The minimum direct gaps given here for 6 crystals of space group C2 that contain oxygen came from HSE03 calculations run in VASP 6.6.1. All crystal structures came from an earlier relaxation with r2SCAN. The mean atomic mass in the table was not a result of the calculations but followed from the formula.

| crystal | minimum direct gap (eV) | mean atomic mass (u) |
|---|---|---|
| Si2GeO6 | 6.7 | 24.98 |
| Si2CO6 | 8.3 | 18.24 |
| TiSi2O6 | 5.8 | 22.23 |
| Si2SnO6 | 5.2 | 30.10 |
| BaSr2Sn3O6 | 0.5 | 63.72 |
| Rb2NaTi2AgO6 | 3.8 | 41.13 |

The minimum direct gap ranged from 0.5 eV for BaSr2Sn3O6 to 8.3 eV for Si2CO6. A larger minimum direct gap tended to go with a lower mean atomic mass in this table. Not every pair followed it. Si2GeO6 had a larger minimum direct gap than TiSi2O6 (6.7 eV against 5.8 eV), but a mean atomic mass of 24.98 u, which was higher than the 22.23 u of TiSi2O6.